Calculated surface energy relative to the bulk and H2, minimum direct gap, electron affinity and ionisation energy of films with (100) faces that contain tin

For 10 films with (100) faces that contain tin, the surface energy relative to the bulk and H2, minimum direct gap, electron affinity and ionisation energy were calculated with VASP at the PBEsol level and are given in the table.

| crystal | crystal structure | film | surface energy against bulk and H2 (J/m²) | minimum direct gap (eV) | electron affinity (eV) | ionisation energy (eV) |
|---|---|---|---|---|---|---|
| Si3GeSn2(100) | I-4m2 | 4.1 Å, H-capped | 0.26 | 1.3 | 3.505 | 4.844 |
| Si2Sn(100) | I-4m2 | 4.1 Å, H-capped | 0.24 | 1.3 | 3.515 | 4.811 |
| SiSn(100) | Imm2 | 8.4 Å, H-capped | 0.22 | 1.0 | 3.503 | 4.532 |
| SiGeSn(100) | Imm2 | 8.2 Å, H-capped | 0.23 | 0.9 | 3.588 | 4.462 |
| SiGe3Sn2(100) | Imm2 | 6.3 Å, H-capped | 0.33 | 0.7 | 3.794 | 4.506 |
| Si2Ge3Sn(100) | I-4m2 | 4.1 Å, H-capped | 0.27 | 1.4 | 3.297 | 4.675 |
| Si5Sn(100) | I-4m2 | 5.9 Å, H-capped | 0.19 | 1.0 | 3.581 | 4.548 |
| SiGe4Sn(100) | Imm2 | 6.1 Å, H-capped | 0.31 | 1.1 | 3.563 | 4.567 |
| Si3Ge2Sn(100) | Imm2 | 4.0 Å, H-capped | 0.24 | 1.5 | 3.288 | 4.742 |
| GeSn(100) | Pmma | 6.5 Å, H-capped | 0.35 | 1.2 | 3.695 | 4.559 |

SiGe3Sn2(100) has the largest electron affinity (3.794 eV) and Si3Ge2Sn(100) the smallest (3.288 eV). For most crystals in the table, a larger electron affinity corresponds to a smaller minimum direct gap. GeSn(100) has a larger electron affinity than SiSn(100) (3.695 eV against 3.503 eV), but its minimum direct gap is larger (1.2 eV against 1.0 eV).